Table of point defects in crystals that contain sulfur with computed distance to the site's neighbours and change in volume per atom

For 14 point defects in crystals that contain sulfur, we calculated distance to the site's neighbours and change in volume per atom with PBE+D3(BJ) as implemented in GPAW 26.7.0, and the results are collected below.

| crystal | crystal structure | defect | mean distance to neighbours (Å) | change in volume (%) |
|---|---|---|---|---|
| Ti2Sn2Te3S5 | Pm | 20% Cl | 2.7631 | 3.753 |
| ZrSnS4 | P2/m | Te-doped, cell of 24 atoms | 2.9349 | 2.489 |
| NbWSe2S2 | P3m1 | Ta-doped, cell of 24 atoms | 2.5172 | 1.129 |
| SiSeS | P3m1 | Al-doped, cell of 27 atoms | 2.4621 | 0.638 |
| MoS2 | P6_3/mmc | W-doped, +1.5% biaxial strain in the (0001) plane, cell of 24 atoms | 2.4100 | 0.060 |
| TaMoSe3S | P3m1 | 16.7% Cl, +1% biaxial strain in the (0001) plane | 2.5447 | 0.060 |
| TiSnS4 | P-3m1 | 6.25% Cl | 2.6981 | -0.182 |
| Ga2TeS | P-6m2 | 6.25% Zn, +1.5% biaxial strain in the (0001) plane | 2.5587 | -0.453 |
| TaWSe2S2 | P3m1 | As-doped, cell of 24 atoms | 2.6697 | -0.555 |
| VWTe2S2 | P-6m2 | 25% Sb | 2.8227 | -0.821 |
| HfSnSe2S2 | Pm | La-doped, cell of 24 atoms | 3.0047 | -0.841 |
| Bi3Te2S | P-3m1 | 16.7% B | 2.4748 | -1.235 |
| W2SeS3 | P3m1 | 25% V | 2.3576 | -1.258 |
| Mo2TeSe2S | P3m1 | 25% As | 2.5601 | -1.352 |

There is no obvious pattern linking the change in volume per atom to the distance to the site's neighbours in these results. Averaged over the 4 crystals that contain tin, the distance to the site's neighbours is 2.8502 Å, compared with 2.5378 Å for the rest. Looking at the distance to the site's neighbours, La-doped HfSnSe2S2 sits at the top with 3.0047 Å, while W2SeS3 with 25% V is at the bottom with 2.3576 Å.